Each row is one of 6 films that contain oxygen. The columns hold mean nearest-neighbour distance, band gap and surface energy. The values come from HSE06 calculations run in the unnamed code.

| crystal | crystal structure | film | mean nearest-neighbour distance (Å) | band gap (eV) | surface energy (J/m²) |
|---|---|---|---|---|---|
| Mg2ZnCdO4(11-20) | P3m1 | 8.3 Å | 1.953 | 2.899 | 1.0 |
| RbReO4(001) | I4_1/a | 6.5 Å | 1.927 | 6.056 | 0.1 |
| SnO2(101) | rutile | 13.3 Å | 2.026 | 2.326 | 1.6 |
| Li3AlGa2O6(010) | Cm | 4.6 Å | 1.761 | 3.949 | 0.9 |
| ThZrTiO6(010) | Cm | 7.8 Å | 1.945 | 5.054 | 1.0 |
| SrSnO3(001) | Pnma | 11.4 Å | 2.110 | 2.940 | 1.3 |

The mean nearest-neighbour distances mostly follow the surface energies. A crystal with a higher surface energy usually has a larger mean nearest-neighbour distance. SnO2(101) and SrSnO3(001) run against this tendency. The surface energy of SnO2(101) is higher, at 1.6 J/m² against 1.3 J/m². Yet its mean nearest-neighbour distance is smaller, at 2.026 Å against 2.110 Å.